The table lists shear modulus and formation energy for 12 crystals that contain selenium, calculated with PET-OMAD-S in UPET.

| crystal | shear modulus (GPa) | formation energy (eV/atom) |
|---|---|---|
| AgTeSe2 (I4/mmm) | 20 | −0.0190 |
| Ge6Te2Se3S (Pm) | 24 | −0.1887 |
| Sn6SeS5 (P-3m1) | 25 | −0.4585 |
| Zn3Hg3Se2S4 (P1) | 22 | −0.4630 |
| Cd2HgSeS2 (Imm2) | 15 | −0.4687 |
| AlIn3Hg2Se8 (C2) | 16 | −0.4919 |
| Zn3HgSe4 (P3m1) | 23 | −0.5314 |
| Al3InHg2Se8 (C2) | 19 | −0.6076 |
| MgSnPb4Se6 (P2/m) | 24 | −0.6191 |
| Ta3NbSe6 (Pm) | 45 | −0.8268 |
| MgCdSeS (Pc) | 15 | −0.9534 |
| Mg5SeS4 (R3m) | 16 | −1.3731 |

Of all entries, AgTeSe2 has the highest formation energy, −0.0190 eV/atom, and Mg5SeS4 the lowest, −1.3731 eV/atom. In this set, formation energies do not follow shear moduli in any clear way.